Here we consider 10 crystals that contain indium and report their maximum zone-centre phonon frequency without LO shift and density, which were calculated at the SevenNet-0 level with SevenNet 0.13.0. The mean atomic mass is not a result of the calculations but follows directly from the chemical formula.

```
crystal,mean atomic mass (u),"max. phonon at Γ, no LO shift (cm⁻¹)",density (g/cm³)
GaIn3H12 (R-3m),26.64,1369,2.9
Sc5In2N7 (C2/m),39.46,586,5.5
AlInCu2O4 (R-3m),41.61,741,5.7
Al3In2N5 (Immm),38.06,631,6.0
YSc2In2N5 (Imm2),47.85,538,6.2
InAuSe (Cmme),130.25,245,6.4
In3Ag5O4 (C2/m),78.98,463,6.7
InSb (R-3m),118.29,49,6.8
In2Au3Pd3Sn (P3m1),139.84,157,11.7
InNiAu (P6_3/mmc),123.49,148,12.5
```

The highest maximum zone-centre phonon frequency without LO shift in the table belongs to GaIn3H12 (1369 cm⁻¹), and the lowest to InSb (49 cm⁻¹). Crystals with a higher density tend to have a lower maximum zone-centre phonon frequency without LO shift. An example of an exception is provided by AlInCu2O4 and Sc5In2N7. The density is higher for AlInCu2O4 (5.7 g/cm³) than for Sc5In2N7 (5.5 g/cm³), but the maximum zone-centre phonon frequency without LO shift is higher for AlInCu2O4, at 741 cm⁻¹ against 586 cm⁻¹.